### A table of electron affinity, minimum direct gap and surface energy for films that contain magnesium

This table collects calculated values for 10 films that contain magnesium. The properties shown are electron affinity, minimum direct gap and surface energy, and every value comes from r2SCAN+D3(BJ)-ATM calculations in the unnamed plane-wave code.

| crystal | crystal structure | film | electron affinity (eV) | minimum direct gap (eV) | surface energy (J/m²) |
|---|---|---|---|---|---|
| MgSnO3(11-20) | R-3 | 10.7 Å | 5.1 | 1.98 | 1.92 |
| MgZnO2(11-20) | R-3m | 6.0 Å | 3.6 | 1.39 | 2.20 |
| Mg2ZnCd2S5(100) | Imm2 | 6.0 Å | 3.6 | 2.51 | 0.69 |
| MgZn2O3(11-20) | P3m1 | 6.5 Å | 3.5 | 2.28 | 1.40 |
| MgGeN2(100) | Pna2_1 | 8.3 Å | 3.3 | 1.78 | 1.99 |
| Mg3Cd2O5(010) | Immm | 4.4 Å | 3.0 | 2.25 | 1.00 |
| MgH2(100) | rutile | 15.6 Å | 2.5 | 4.22 | 0.75 |
| Mg3Zn2O5(110) | I4/mmm | 6.4 Å | 2.3 | 3.31 | 1.15 |
| Mg4Zn3O7(100) | C2/m | 9.5 Å | 2.3 | 3.05 | 1.64 |
| Li2MgZrO4(100) | I-4m2 | 6.3 Å | 1.9 | 3.44 | 1.25 |

There is a tendency in the table: where the minimum direct gap is larger, the electron affinity is usually smaller. It is a tendency, not a strict law, so some crystals may not follow it. We can see an exception when we compare Mg2ZnCd2S5(100) with MgGeN2(100). Mg2ZnCd2S5(100) has the larger minimum direct gap (2.51 eV against 1.78 eV), and yet its electron affinity of 3.6 eV is larger than the 3.3 eV of MgGeN2(100). The electron affinity spans a range from 1.9 eV for Li2MgZrO4(100) up to 5.1 eV for MgSnO3(11-20). These are the smallest and largest values in the table.